## Crystals of space group Pc: lattice parameter c and volume per atom

For 7 crystals of space group Pc, the table gives the lattice parameter c and volume per atom that tblite yields at the GFN1-xTB level.

```
crystal,c (Å),volume per atom (Å³)
AlGaInP3,6.98,23.093
ZrWS4,6.25,19.328
AlGaIn2P4,7.04,23.882
AlGaAsP,6.87,22.219
Al4As3P,6.82,21.539
Ga3AlAs4,7.01,23.397
In4As3P,7.40,27.663
```

The lattice parameter c ranges from 6.25 Å for ZrWS4 to 7.40 Å for In4As3P. Every crystal holds the same rank in the lattice parameter c as in the volume per atom.